**Point defects in crystals that contain sulfur: calculated maximum gap near the Fermi level, outward shift of the neighbours and maximum shift of a host atom**

For 12 point defects in crystals that contain sulfur, the maximum gap near the Fermi level, outward shift of the neighbours and maximum shift of a host atom given below were calculated with r2SCAN using VASP.

\begin{tabular}{lrrrrr}
\hline
crystal & crystal structure & defect & max. gap near the Fermi level (eV) & mean outward shift of neighbours (Å) & max. shift of a host atom (Å) \\
\hline
GaCuS2 & I-42d & Cu vacancy, cell of 31 atoms & 1.6 & -0.1 & 0.075 \\
Cd3SeS2 & Imm2 & S-on-Se antisite, cell of 30 atoms & 1.3 & -0.1 & 0.086 \\
Al8Te4SeS3 & – & Se-on-Te antisite (site 1 of 2), sheet, cell of 32 atoms & 1.7 & -0.1 & 0.089 \\
Mg2BeSeS2 & P3m1 & Se-on-S antisite (next to 3 Be and 1 Mg), cell of 24 atoms & 3.1 & 0.1 & 0.115 \\
MgAl2S4 & spinel & Al-on-Mg antisite, cell of 28 atoms & 2.8 & -0.1 & 0.116 \\
MgCdS2 & R-3m & Mg vacancy, cell of 27 atoms & 2.2 & 0.1 & 0.147 \\
Cd2SeS & P3m1 & Cd vacancy (next to 3 S and 1 Se), cell of 31 atoms & 1.4 & -0.1 & 0.285 \\
SiS2 & I-42d & S vacancy, cell of 23 atoms & 3.1 & -0.3 & 0.493 \\
Rb4MoS4 & P-43m & S vacancy, cell of 35 atoms & 0.6 & 0.5 & 0.543 \\
Zn2SeS & R3m & Se vacancy (site 2 of 2), cell of 31 atoms & 1.6 & -0.3 & 0.626 \\
CdZnS2 & P-4m2 & S vacancy, cell of 31 atoms & 2.0 & -0.1 & 0.657 \\
TiSn3S8 & R-3m & Sn vacancy, cell of 23 atoms & 1.2 & -0.2 & 0.844 \\
\hline
\end{tabular}

The maximum shift of a host atom does not follow the maximum gap near the Fermi level in any clear way here. Averaged over the 3 crystals that contain magnesium, the maximum gap near the Fermi level is 2.7 eV. For the remaining crystals the mean is 1.6 eV.